**Computed density of states near the Fermi level, Fermi velocity, volume per atom and formation energy for crystals that contain vanadium**

We calculated the density of states near the Fermi level, Fermi velocity, volume per atom and formation energy of 9 crystals that contain vanadium with r2SCAN as implemented in GPAW 26.7.0, and the table that follows reports the values obtained.

```
crystal   structure  DOS within 0.2 eV of the Fermi level (states/eV per atom)  mean Fermi velocity (×10⁵ m/s)  volume per atom (Å³)  formation energy (eV/atom)
NbVC           P3m1                                                      0.406                            2.68                 12.52                      −0.549
HfVCN           R3m                                                      0.447                            4.01                 10.50                      −1.141
TaVC2         P-6m2                                                      0.451                            3.83                 10.08                      −0.475
VN        NiAs type                                                      0.511                            2.62                  8.66                      −1.170
VWC2           Pmm2                                                      0.717                            2.98                  9.88                      −0.166
VGe2Sb          R3m                                                      0.757                            2.48                 20.00                       0.233
TaV2W       Heusler                                                      1.239                            4.82                 15.15                      −0.015
VMn3     Cu3Au type                                                      1.369                            3.67                 11.26                       0.411
Ta3V           Cmmm                                                      1.385                            3.96                 17.08                       0.043
```

A general tendency emerges from the data, in that a larger volume per atom is usually found in crystals with a higher formation energy. One pair that departs from this trend is VWC2 and NbVC. Although the formation energy of VWC2 is higher (−0.166 eV/atom compared with −0.549 eV/atom), its volume per atom of 9.88 Å³ is smaller than the 12.52 Å³ found for NbVC. Within the table, VGe2Sb has the largest volume per atom, at 20.00 Å³, while VN has the smallest, at 8.66 Å³. If only the 4 crystals that contain carbon are considered, the average volume per atom is 10.75 Å³, whereas the other crystals give an average of 14.43 Å³.